### Calculated band gaps of crystals that contain indium

The following table holds calculated values. It gives the band gaps for 7 crystals that contain indium. The calculations used RPBE in GPAW 26.7.0. All structures had already been relaxed with LDA. This is a different method from the one used for the values. Mean atomic mass comes directly from the formula. The calculations do not produce it.

```
crystal        structure  band gap (eV)  mean atomic mass (u)
Al2In2SbAs3           Pm            0.6                 78.77
InAuSb2              R3m            0.0                138.83
Al2In2As3P            Pm            1.0                 67.42
Sc8AlInN10          P2/m            0.4                 32.08
InSb         zinc blende            0.0                118.29
ScInN2              Pmmn            1.8                 46.95
In7BAs2P6             Pm            0.3                 71.89
```

In most cases, the crystal with the higher mean atomic mass has the smaller band gap. Al2In2As3P and Sc8AlInN10 go against this tendency. The mean atomic mass of Al2In2As3P is higher, at 67.42 u against 32.08 u. Yet its band gap is larger, at 1.0 eV against 0.4 eV. The 3 crystals that contain antimony have a mean band gap of 0.2 eV. The remaining crystals have a mean of 0.9 eV.